## Table of mean nearest-neighbour distance and surface energy for films that contain nickel

The table lists the mean nearest-neighbour distance and surface energy of 11 films that contain nickel, calculated with MACE-MPA-0 in MACE.

| crystal | crystal structure | film | mean nearest-neighbour distance (Å) | surface energy (J/m²) |
|---|---|---|---|---|
| CoNiSiGe(010) | Pmc2_1 | 17.4 Å | 2.30 | 2.06 |
| Ni4Pt(100) | C2/m | 3.6 Å | 2.44 | 1.91 |
| NiIrGe2(100) | Pmn2_1 | 7.3 Å | 2.40 | 1.37 |
| AlNiRu(001) | Cmcm | 5.7 Å | 2.52 | 2.05 |
| Zn2GaNi3(110) | P4/mmm | 5.9 Å | 2.46 | 1.38 |
| Ni3Sn4(110) | C2/m | 7.8 Å | 2.58 | 0.99 |
| NiCu(10-10) | R-3m | 5.7 Å | 2.45 | 1.94 |
| Al2Ni(11-20) | P-3m1 | 7.0 Å | 2.40 | 1.28 |
| AlNi2As(010) | Pmc2_1 | 5.6 Å | 2.36 | 0.76 |
| LuAlNiRe(110) | F-43m | 6.7 Å | 2.64 | 1.52 |
| NiSi(001) | Pnma | 5.6 Å | 2.28 | 1.81 |

CoNiSiGe(010) tops the table in surface energy with 2.06 J/m². AlNi2As(010) sits at the bottom with 0.76 J/m². These results do not tie the surface energy to the mean nearest-neighbour distance in any consistent way. Zn2GaNi3(110) and NiCu(10-10) agree closely in mean nearest-neighbour distance at 2.46 Å and 2.45 Å, but their surface energies of 1.38 J/m² and 1.94 J/m² are clearly apart.